The table below lists 6 crystals that contain silicon with their minimum optical phonon frequency, band gap, mean nearest-neighbour distance and maximum zone-centre phonon frequency without LO shift, all of them calculated with r2SCAN in GPAW 26.7.0.

| crystal | min. optical phonon at Γ (cm⁻¹) | band gap (eV) | mean nearest-neighbour distance (Å) | max. phonon at Γ, no LO shift (cm⁻¹) |
|---|---|---|---|---|
| NiSi (Pmmn) | 186.1 | 0.00 | 2.337 | 424.20 |
| Si11Ge (Pmm2) | 98.1 | 0.75 | 2.361 | 513.48 |
| Si3Ge (P2/m) | 88.0 | 0.69 | 2.367 | 503.15 |
| NiIrSi4 (P4/mmm) | 133.4 | 0.00 | 2.372 | 427.72 |
| SiGe (Amm2) | 79.9 | 0.61 | 2.386 | 475.41 |
| TaSi (Cmmm) | -96.4 | 0.00 | 2.588 | 398.34 |

The mean band gap is 0.68 eV for the 3 crystals that contain germanium and 0.00 eV for all the rest. There is a tendency here: where the maximum zone-centre phonon frequency without LO shift is higher, the band gap is usually larger too. Keep in mind that the table lists imaginary frequencies as negative ones. Whenever one appears, the structure is unstable in the form we gave it.